# Films with (001) faces: calculated density of states near the Fermi level, mean nearest-neighbour distance and work function

The density of states near the Fermi level, mean nearest-neighbour distance and work function of 9 films with (001) faces were calculated with PBE, using VASP 6.6.1, and are collected in the table.

```
crystal,crystal structure,film,DOS within 0.2 eV of the Fermi level (states/eV per atom),mean nearest-neighbour distance (Å),work function (eV)
ZrN(001),rock salt,11.5 Å,0.35,2.2539,2.34
Ga2Co3NiAs2(001),–,"9 Å, Ni at the surface",0.74,2.3528,4.57
NiSb2(001),Pnnm,7.8 Å,0.58,2.4850,4.60
IrTe2(001),C2/m,9.0 Å,0.30,2.6036,4.46
Cu4SnSb(001),–,"12 Å, Sn at the surface",0.36,2.6168,4.34
Pd3Pt2(001),–,"10 Å, Pt at the surface",2.16,2.7618,5.70
Ti(001),fcc,6.2 Å,2.32,2.7989,3.95
Ag(001),fcc,12.4 Å,0.27,2.9123,4.23
In2Au(001),–,"14 Å, Au at the surface",0.35,3.0379,4.71
```

No clear relation between mean nearest-neighbour distance and work function is apparent in this table. Among the entries, the largest mean nearest-neighbour distance belongs to In2Au(001), at 3.0379 Å, and the smallest to ZrN(001), at 2.2539 Å.